The table lists the bulk modulus, shear modulus and transverse speed of sound of 9 crystals that contain scandium, calculated with PET-OMat-S in UPET.

```
crystal	structure	bulk modulus (GPa)	shear modulus (GPa)	transverse speed of sound (km/s)
Li2Sc2Sn	P4/mbm	46	16.74	2.138
ScRu	CsCl type	137	44.41	2.463
Y4ScAs5	I4/m	74	47.79	2.985
ScAl3In2N6	P31m	150	73.72	3.973
Sc3Al3Ga3In2BN12	P3	159	75.44	3.993
Sc2Al3InN6	P31m	152	68.97	4.157
Sc4AlIn2N7	R3m	189	112.53	4.521
Sc2AlGaN4	Pmmm	200	145.96	5.519
ScAl2GaN4	P4mm	210	153.72	5.644
```

A higher transverse speed of sound is, for most entries, accompanied by a higher bulk modulus. Y4ScAs5 and ScRu run counter to this tendency. With 2.985 km/s, Y4ScAs5 has a higher transverse speed of sound than ScRu with 2.463 km/s, but a lower bulk modulus: 74 GPa compared with 137 GPa. The transverse speed of sound ranges from 2.138 km/s for Li2Sc2Sn to 5.644 km/s for ScAl2GaN4. Averaged over the 6 crystals that contain aluminium, the transverse speed of sound is 4.635 km/s. For the remaining crystals the mean is 2.529 km/s.

These calculations say nothing about whether all of the crystals can be made, and some exist only on paper.